## Films that contain oxygen: calculated electron affinity, minimum direct gap and ionisation energy

In this example we computed the electron affinity, minimum direct gap and ionisation energy of 9 films that contain oxygen. Every calculation used HSE06 and was run in VASP. All structures had been relaxed with PBEsol before we ran the calculations described here.

\begin{tabular}{lrrrrr}
\hline
crystal & crystal structure & film & electron affinity (eV) & minimum direct gap (eV) & ionisation energy (eV) \\
\hline
MgO(10-10) & wurtzite & 14.3 Å & 2.2 & 4.51 & 6.53 \\
YVO4(110) & I4\_1/amd & 7.5 Å & 4.3 & 4.25 & 8.54 \\
GeO2(100) & rutile & 6.6 Å & 5.8 & 4.18 & 9.70 \\
TiO2(010) & Pnma & 3.7 Å & 3.8 & 5.11 & 8.90 \\
SiO2(100) & P4\_12\_12 & 10.0 Å & 4.7 & 3.86 & 8.61 \\
KLaTiO4(100) & P4/nmm & 9.5 Å & 1.3 & 4.14 & 5.42 \\
SnO2(100) & – & 12 Å, O at the surface & 6.3 & 3.09 & 9.23 \\
ZrTiO4(100) & Pmma & 7.8 Å & 3.8 & 4.44 & 7.72 \\
SiGeO4(110) & I4\_1md & 8.6 Å & 4.8 & 4.96 & 9.81 \\
\hline
\end{tabular}

When we sorted the crystals by ionisation energy, the electron affinity mostly rose along with it: where the ionisation energy was higher, the electron affinity was usually larger too. The trend did not hold for every pair. SiGeO4(110) had the higher ionisation energy (9.81 eV against 9.23 eV), yet its electron affinity (4.8 eV) was smaller than that of SnO2(100) (6.3 eV). Among the crystals, 3 contain titanium. Their mean electron affinity was 3.0 eV, while the others had a mean electron affinity of 4.7 eV.